**Calculated density and mean nearest-neighbour distance for crystals of the Cu3Au type**

With PBEsol+D3(BJ) in GPAW, the density and mean nearest-neighbour distance were calculated for 6 crystals of the Cu3Au type. The results are listed in the table. No calculation gives the mean atomic mass. It is read from the formula.

\begin{tabular}{lrrr}
\hline
crystal & mean atomic mass (u) & density (g/cm³) & mean nearest-neighbour distance (Å) \\
\hline
LiAl3 & 21.97 & 2.36 & 2.7959 \\
LiGa3 & 54.03 & 5.84 & 2.7900 \\
InAg3 & 109.61 & 10.76 & 2.8810 \\
BaHg3 & 184.78 & 11.09 & 3.3947 \\
LaHg3 & 185.17 & 12.59 & 3.2564 \\
Cu3Au & 96.90 & 12.95 & 2.5999 \\
\hline
\end{tabular}

At the top of the range in mean nearest-neighbour distance stands BaHg3, with 3.3947 Å. At the bottom stands Cu3Au, with 2.5999 Å. Crystals with a higher mean atomic mass mostly have a larger mean nearest-neighbour distance as well. This is a tendency, not a strict rule. Cu3Au is an exception. Its mean atomic mass is higher than that of LiAl3 (96.90 u against 21.97 u). Yet its mean nearest-neighbour distance, 2.5999 Å, is smaller than that of LiAl3, 2.7959 Å.